Using UPET and PET-MAD-S 1.6, we determined the c-axis lattice thermal conductivity at 300 K, density and lattice parameter a of 11 crystals of space group P4/nmm. The table summarizes these results.

| crystal | c-axis lattice thermal conductivity at 300 K (W/(m K)) | density (g/cm³) | a (Å) |
|---|---|---|---|
| KMgP | 2.3 | 2.092 | 4.45 |
| RbNaS | 1.4 | 2.820 | 4.67 |
| KLiSe | 2.1 | 2.832 | 4.49 |
| NaMgAs | 1.3 | 2.976 | 4.39 |
| RbCaAs | 0.9 | 3.172 | 5.15 |
| RbCaSb | 1.3 | 3.356 | 5.37 |
| CsNaS | 1.2 | 3.479 | 4.77 |
| KMgBi | 1.1 | 4.504 | 4.90 |
| LaClO | 1.9 | 5.390 | 4.09 |
| LaSF | 4.1 | 5.499 | 4.04 |
| CaHgF4 | 1.6 | 6.312 | 3.89 |

The data showed a general tendency for the c-axis lattice thermal conductivity at 300 K to be lower where the lattice parameter a was larger. The tendency did not hold for KMgP compared with CaHgF4: with a larger lattice parameter a (4.45 Å against 3.89 Å), KMgP had a higher c-axis lattice thermal conductivity at 300 K, 2.3 W/(m K) against 1.6 W/(m K). For LaClO and LaSF, the lattice parameter a was almost equal (4.09 Å against 4.04 Å), whereas the c-axis lattice thermal conductivity at 300 K differed clearly (1.9 W/(m K) against 4.1 W/(m K)). The c-axis lattice thermal conductivity at 300 K ranged from 0.9 W/(m K) for RbCaAs to 4.1 W/(m K) for LaSF.